## Calculated density of states near the Fermi level, distance to the site's neighbours and change in volume per atom of gold-doped crystals

This table collects calculated density of states near the Fermi level, distance to the site's neighbours and change in volume per atom for 15 gold-doped crystals, obtained with r2SCAN as implemented in the unnamed code.

| crystal | crystal structure | defect | DOS within 0.4 eV of the Fermi level (states/eV per atom) | mean distance to neighbours (Å) | change in volume (%) |
|---|---|---|---|---|---|
| Sb | R-3m | Au-doped, cell of 32 atoms | 0.27 | 2.98 | -2.276 |
| In2Ag | I4/mcm | Au-doped, cell of 24 atoms | 0.37 | 2.93 | -0.100 |
| LaScPd6 | P4/mmm | Au-doped, cell of 32 atoms | 0.32 | 2.86 | 0.360 |
| AlPd | P2_13 | Au-doped, cell of 32 atoms | 0.21 | 2.82 | 0.617 |
| TiPd3 | P6_3/mmc | Au-doped, cell of 48 atoms | 0.51 | 2.78 | 0.404 |
| AlCuPt2 | P4/mmm | Au-doped, cell of 32 atoms | 0.20 | 2.76 | 1.554 |
| Ru | fcc | Au-doped, cell of 27 atoms | 0.98 | 2.74 | 0.965 |
| Rh2Ru5 | C2/m | Au-doped, cell of 35 atoms | 1.02 | 2.74 | 0.741 |
| PtSi | Pnma | Au-doped, cell of 32 atoms | 0.24 | 2.72 | 0.827 |
| Ni9Sn2Sb | P4/mmm | Au-doped, cell of 48 atoms | 0.60 | 2.69 | 1.446 |
| LaPd2As2 | I4/mmm | Au-doped, cell of 25 atoms | 0.32 | 2.64 | 1.105 |
| Cu3Pt | Cu3Au type | Au-doped, cell of 32 atoms | 0.38 | 2.63 | 0.504 |
| Pt2Si3 | P6_3/mmc | Au-doped, cell of 40 atoms | 0.26 | 2.61 | 0.664 |
| ZnCdO2 | R-3m | Au-doped, cell of 28 atoms | 0.11 | 2.38 | 0.874 |
| SrCuO2 | P4/mmm | Au-doped, cell of 32 atoms | 0.17 | 2.05 | 1.809 |

Among these crystals, the largest distance to the site's neighbours belongs to Au-doped Sb, at 2.98 Å, and the smallest to Au-doped SrCuO2, at 2.05 Å. Where the change in volume per atom is larger, the distance to the site's neighbours is in most cases smaller. Compared with Au-doped Pt2Si3, Au-doped AlCuPt2 has the larger change in volume per atom (1.554 % against 0.664 %), but its distance to the site's neighbours, 2.76 Å, is larger than the 2.61 Å of Au-doped Pt2Si3. Split by whether they contain copper, the crystals give mean values of distance to the site's neighbours of 2.48 Å for the 3 that do and 2.74 Å for those that do not.